All density of states near the Fermi level and substitution energy values for the 14 boron-doped crystals below were calculated in SIESTA at the PBE level.

| crystal | crystal structure | defect | DOS within 0.4 eV of the Fermi level (states/eV per atom) | substitution energy (eV) |
|---|---|---|---|---|
| Si5C | P3m1 | B-doped, cell of 24 atoms | 0.112 | -0.537 |
| BeGeAs2 | R3m | B-doped, cell of 28 atoms | 0.113 | 0.963 |
| Ge3C | P3m1 | B-doped, cell of 36 atoms | 0.151 | -1.903 |
| ZrHf2C3 | Immm | B-doped, cell of 30 atoms | 0.164 | 1.135 |
| Si2GeC | P3m1 | B-doped, cell of 36 atoms | 0.166 | -1.530 |
| TaNbN2 | P-6m2 | B-doped, cell of 36 atoms | 0.264 | 1.841 |
| Mg6SnPbO2 | Fm-3m | B-doped, cell of 30 atoms | 0.279 | 6.216 |
| Al2Cu | CdI2 type | B-doped, cell of 27 atoms | 0.280 | 2.163 |
| TaSiC2 | P6_3mc | B-doped, cell of 32 atoms | 0.326 | 1.554 |
| TaC | zinc blende | B-doped, cell of 32 atoms | 0.373 | 1.098 |
| WMo3N4 | P-3m1 | B-doped, cell of 32 atoms | 0.382 | 0.275 |
| ZrTiN2 | P4/mmm | B-doped, cell of 32 atoms | 0.412 | 2.776 |
| W2C | P-31m | B-doped, cell of 27 atoms | 0.533 | -0.114 |
| V3CN2 | P-3m1 | B-doped, cell of 24 atoms | 0.709 | 0.294 |

At one end of the range stands B-doped Mg6SnPbO2, whose substitution energy of 6.216 eV is the highest in the table, and at the other end B-doped Ge3C, with -1.903 eV. No evident connection between the substitution energy and the density of states near the Fermi level emerges from these data. Averaged over the 8 entries that contain carbon, the substitution energy is 0.000 eV, compared with 2.372 eV for the rest.